# Films that contain oxygen, calculated electron affinity, minimum direct gap and ionisation energy

For 10 films that contain oxygen, electron affinity, minimum direct gap and ionisation energy were calculated with PBE+D3 using SIESTA. The results are listed below. Geometries come from an earlier relaxation with PBE.

\begin{tabular}{lrrrrr}
\hline
crystal & crystal structure & film & electron affinity (eV) & minimum direct gap (eV) & ionisation energy (eV) \\
\hline
CaLaAlO4(100) & I4mm & 9.3 Å & 1.37 & 3.0 & 4.351 \\
Ca2PbO4(010) & Pbam & 5.0 Å & 3.06 & 1.8 & 4.760 \\
Mg4CdO5(010) & Immm & 4.4 Å & 2.78 & 2.2 & 4.997 \\
MgZnO2(11-20) & P3m1 & 6.6 Å & 3.23 & 2.3 & 5.556 \\
InGaZnO4(11-20) & R3m & 5.0 Å & 4.67 & 1.2 & 5.805 \\
CsClO4(001) & F-43m & 12.1 Å & 1.31 & 5.5 & 6.749 \\
Al2O3(10-11) & R-3c & 7.9 Å & 3.77 & 3.6 & 7.327 \\
SnO2(0001) & P3\_221 & 8.5 Å & 5.63 & 1.8 & 7.409 \\
SiO2(110) & rutile & 9.0 Å & 4.34 & 3.4 & 7.757 \\
GeSnO4(110) & I4\_1md & 4.7 Å & 6.11 & 1.9 & 8.054 \\
\hline
\end{tabular}

Crystals with a larger electron affinity mostly have a higher ionisation energy as well. Ca2PbO4(010) and CsClO4(001) run against this tendency. Ca2PbO4(010) has the larger electron affinity, 3.06 eV against 1.31 eV, yet its ionisation energy is lower: 4.760 eV against 6.749 eV. At the top of the ionisation energy range is GeSnO4(110) with 8.054 eV. At the bottom is CaLaAlO4(100) with 4.351 eV.